Computed maximum gap near the Fermi level and maximum atomic spin moment for point defects in crystals that contain zinc

The table below lists the maximum gap near the Fermi level and maximum atomic spin moment of 9 point defects in crystals that contain zinc, all calculated with PBE in CP2K 2026.2. The crystal structures used here had been relaxed beforehand with PBEsol.

```
crystal,crystal structure,defect,max. gap near the Fermi level (eV),max. spin moment of an atom (μB)
MgZnSi2O6,R3,25% V,1.88,1.1
VZn2AsO7,Cm,"N-doped, cell of 33 atoms",1.39,0.8
Zn3CdO4,Amm2,8.33% Cu,0.33,0.7
Mg4ZnO5,C2/m,"As-doped, cell of 30 atoms",1.55,0.7
Mg3Zn2O5,C2/m,"Ag-doped, cell of 30 atoms",1.19,0.4
Sr2ZnN2,I4/mmm,"Al-doped, cell of 25 atoms",0.24,0.3
ZnIn2Se4,I-4,"In vacancy (site 2 of 2), −1% biaxial strain in the (001) plane, cell of 34 atoms",0.74,0.2
HfZn2GeO6,R3,"Hf vacancy, cell of 39 atoms",3.27,0.0
Cu2ZnSnS4,I-4,"Zn-on-Sn antisite, cell of 32 atoms",0.41,0.0
```

If we separate the 6 crystals that contain oxygen from the others, their mean maximum atomic spin moment is 0.6 μB against 0.2 μB. Knowing the maximum gap near the Fermi level of a crystal in this table tells us little about its maximum atomic spin moment.